# Crystals of space group P-4m2 that contain oxygen, calculated minimum direct gaps

For 14 crystals of space group P-4m2 that contain oxygen, the minimum direct gaps were calculated with HSE06@PBE, using GPAW. The values are given in the table below. All calculations were performed on structures previously relaxed with PBEsol. The mean atomic mass is determined by the formula alone and does not come from the calculations.

<table>
<tr><th>crystal</th><th>minimum direct gap (eV)</th><th>mean atomic mass (u)</th></tr>
<tr><td>LuNbO4</td><td>4.5</td><td>55.31</td></tr>
<tr><td>NbBiO4</td><td>2.3</td><td>60.98</td></tr>
<tr><td>ZrSeO</td><td>1.9</td><td>62.06</td></tr>
<tr><td>TaAlO4</td><td>5.0</td><td>45.32</td></tr>
<tr><td>HfSnO4</td><td>3.7</td><td>60.20</td></tr>
<tr><td>YTaO4</td><td>4.8</td><td>55.64</td></tr>
<tr><td>ZrGeO4</td><td>2.5</td><td>37.98</td></tr>
<tr><td>Zr2HfGeO8</td><td>2.4</td><td>46.80</td></tr>
<tr><td>HfSiO4</td><td>4.1</td><td>45.10</td></tr>
<tr><td>HfGeO4</td><td>2.6</td><td>52.52</td></tr>
<tr><td>Hf3SnO8</td><td>4.3</td><td>65.18</td></tr>
<tr><td>YNbO4</td><td>4.1</td><td>40.97</td></tr>
<tr><td>Hf4Si2GeSnO16</td><td>5.6</td><td>50.73</td></tr>
<tr><td>ZrSO</td><td>3.0</td><td>46.43</td></tr>
</table>

In this set, the minimum direct gap is largest for Hf4Si2GeSnO16 and smallest for ZrSeO, with values of 5.6 eV and 1.9 eV. The mean atomic mass and the minimum direct gap do not appear to be related in any clear way here. The 4 crystals that contain zirconium have a mean minimum direct gap of 2.5 eV, the others one of 4.1 eV. Along HfSiO4 4.1 eV, HfGeO4 2.6 eV, HfSnO4 3.7 eV, where only one element moves down its group, the minimum direct gap does not follow a single direction.